### Calculated minimum direct gaps of crystals of three elements

For 8 crystals of three elements, the table gives the minimum direct gaps. These are calculated values, obtained with LDA in ABINIT. Note the difference in origin: the mean atomic mass follows from the formula, while the other values were calculated.

| crystal | minimum direct gap (eV) | mean atomic mass (u) |
|---|---|---|
| LiZnN (half-Heusler) | 1.0 | 29 |
| KZnP (P6_3/mmc) | 1.0 | 45 |
| Cs2SnCl6 (Fm-3m) | 2.3 | 66 |
| K3ICl2 (P-6m2) | 3.2 | 53 |
| KHF2 (I4/mcm) | 7.4 | 20 |
| GeSnO4 (Pmn2_1) | 1.2 | 43 |
| LiZnP (half-Heusler) | 1.8 | 34 |
| HgPbO2 (R-3m) | 1.6 | 110 |

For these crystals, the mean atomic mass does not rise or fall in any regular way with the minimum direct gap. If we take the 3 crystals that contain potassium, their minimum direct gap averages 3.9 eV. For the rest of the table the average is 1.6 eV.